Comparison of antimony vacancies by outward shift of the neighbours and maximum shift of a host atom

All values below come from PET-OMAD-S+D3(BJ) calculations in UPET 0.3.1 and give the outward shift of the neighbours and maximum shift of a host atom of 8 antimony vacancies.

| crystal | crystal structure | defect | mean outward shift of neighbours (Å) | max. shift of a host atom (Å) |
|---|---|---|---|---|
| Sb2Te2Se | R-3m | Sb vacancy, +2% biaxial strain in the (0001) plane, cell of 34 atoms | 0.0 | 0.15 |
| Sb2Se3 | R-3m | Sb vacancy, cell of 34 atoms | -0.1 | 0.12 |
| Sb4Te3Se3 | Cm | Sb vacancy (site 3 of 4), cell of 29 atoms | -0.1 | 0.28 |
| GaIn3Sb4 | Amm2 | Sb vacancy (next to 2 Ga and 2 In), cell of 31 atoms | -0.1 | 0.74 |
| Sb4Te5Se | P1 | Sb vacancy (site 3 of 4), cell of 29 atoms | -0.1 | 0.25 |
| Sb2As2Te3Se3 | R3m | Sb vacancy (site 1 of 2), cell of 29 atoms | -0.1 | 0.26 |
| BiSb3Te5Se | – | Sb vacancy (site 3 of 3), sheet, cell of 19 atoms | -0.5 | 2.42 |
| Al3Ga2Sb5 | R3m | Sb vacancy (site 2 of 5), cell of 29 atoms | -0.5 | 0.75 |

- Of all entries, the Sb vacancy in Sb2Se3 shows the smallest maximum shift of a host atom, 0.12 Å, and the Sb vacancy in BiSb3Te5Se the largest maximum shift of a host atom, 2.42 Å.
- Across the table, outward shifts of the neighbours and maximum shifts of a host atom mostly move in opposite directions.
- Compare the Sb vacancy in Sb2Te2Se with the Sb vacancy in Sb2Se3: the outward shift of the neighbours of the Sb vacancy in Sb2Te2Se is larger at 0.0 Å (against -0.1 Å), but its maximum shift of a host atom of 0.15 Å is larger than the 0.12 Å of the Sb vacancy in Sb2Se3.